Here are 11 hafnium vacancies with their outward shift of the neighbours and maximum shift of a host atom. These values come from PBE calculations run in the unnamed plane-wave code.

| crystal | crystal structure | defect | mean outward shift of neighbours (Å) | max. shift of a host atom (Å) |
|---|---|---|---|---|
| HfCdO3 | Cm | Hf vacancy (7-fold site), cell of 29 atoms | 0.33 | 1.055 |
| BaSrHf2O6 | Cmmm | Hf vacancy, cell of 29 atoms | 0.13 | 0.526 |
| BaSrHfTiO6 | F-43m | Hf vacancy, cell of 39 atoms | 0.09 | 0.326 |
| HfNiO3 | R-3 | Hf vacancy, cell of 39 atoms | 0.19 | 0.317 |
| BaHfS3 | cubic perovskite | Hf vacancy, cell of 39 atoms | 0.02 | 0.252 |
| HfGeO4 | Cmmm | Hf vacancy, cell of 23 atoms | 0.12 | 0.215 |
| ZrHf3O8 | Amm2 | Hf vacancy (site 2 of 2), cell of 23 atoms | 0.12 | 0.195 |
| HfO2 | P4_2/nmc | Hf vacancy, cell of 23 atoms | 0.12 | 0.190 |
| HfTaNb2C3 | R3m | Hf vacancy, cell of 27 atoms | 0.01 | 0.114 |
| HfAl2 | P6_3/mmc | Hf vacancy, cell of 35 atoms | 0.01 | 0.070 |
| ZrHf | WC type | Hf vacancy, cell of 35 atoms | -0.01 | 0.030 |

The largest maximum shift of a host atom in the table belongs to the Hf vacancy in HfCdO3 (1.055 Å). The smallest belongs to the Hf vacancy in ZrHf (0.030 Å). Looking down the columns, crystals with a larger maximum shift of a host atom usually also show a larger outward shift of the neighbours.

Compare the Hf vacancy in BaHfS3 with the Hf vacancy in HfO2. Although the Hf vacancy in BaHfS3 has the larger maximum shift of a host atom, 0.252 Å against 0.190 Å, its outward shift of the neighbours of 0.02 Å is smaller than that of the Hf vacancy in HfO2, 0.12 Å. The mean maximum shift of a host atom is 0.403 Å for the 7 crystals that contain oxygen and 0.117 Å for all the others.